Calculated formation energy, density and mean nearest-neighbour distance for crystals of space group Pm

With PET-OMAD-S+D3(BJ) in UPET 0.3.1, we calculate the formation energy, density and mean nearest-neighbour distance of 14 crystals of space group Pm and list them below. The mean atomic mass does not come from the calculations. It follows from the formula.

```
crystal        formation energy (eV/atom)  mean atomic mass (u)  density (g/cm³)  mean nearest-neighbour distance (Å)
ScAl3B4N8                          −1.151                  17.6            3.411                               1.6382
Si5GeN8                            −1.148                  23.2            3.622                               1.7357
ZrSi7C8                            −0.174                  24.0            3.677                               1.8848
ScAl3Ga4N8                         −1.118                  32.3            4.803                               1.9111
Mg3Zn5S8                           −1.092                  41.0            3.432                               2.3205
Mg3Zn2Cd3S8                        −1.017                  49.8            3.796                               2.3756
Mo4SeS7                            −1.041                  57.3            5.733                               2.3879
AlInAsP                            −0.262                  61.9            4.393                               2.4238
Mo4Te5S3                           −0.533                  93.2            7.466                               2.5108
W4Se3S5                            −0.853                  94.4            9.024                               2.4186
Bi4SeS5                            −0.489                 107.5            7.290                               2.7533
W2Mo2Te5SeS2                       −0.398                 111.7            8.883                               2.5478
Bi4Sb4Te6SeS5                      −0.306                 116.4            7.176                               2.8889
BiSb3Te4Se2                        −0.211                 124.3            7.251                               2.9536
```

The formation energy ranges from −1.151 eV/atom for ScAl3B4N8 to −0.174 eV/atom for ZrSi7C8. On the whole, the crystals with the higher formation energy also have the larger mean nearest-neighbour distance. Compare ZrSi7C8 and Mo4Te5S3. The formation energy of ZrSi7C8 is higher, −0.174 eV/atom against −0.533 eV/atom, but its mean nearest-neighbour distance is smaller: 1.8848 Å against 2.5108 Å. On average, the formation energy is −1.139 eV/atom for the 3 crystals that contain nitrogen and −0.580 eV/atom for the others.